# Maximum atomic spin moment and gap between filled and empty levels for a set of point defects in crystals that contain selenium

For each of 7 point defects in crystals that contain selenium, maximum atomic spin moment and gap between filled and empty levels are given. These were obtained with PBE, run in GPAW.

```
crystal  crystal structure                               defect  max. spin moment of an atom (μB)  gap between filled and empty levels (eV)
Al2TeSe                  –    As-doped, sheet, cell of 36 atoms                              0.18                                     0.213
In2TeSe                  –                         25% P, sheet                              0.16                                     0.091
FeSe2                 Pnnm  Fe-on-Se antisite, cell of 24 atoms                              2.34                                     0.081
GeSeS                   Cc                               25% Ga                              0.19                                     0.018
Li4SeS                R-3m                               25% As                              0.24                                     0.000
Na2SeO4               Fddd         Na vacancy, cell of 27 atoms                              0.06                                     0.000
MoSe2                    –                      14.3% Fe, sheet                              1.52                                     0.000
```

No clear relation between the maximum atomic spin moment and the gap between filled and empty levels is seen in this table.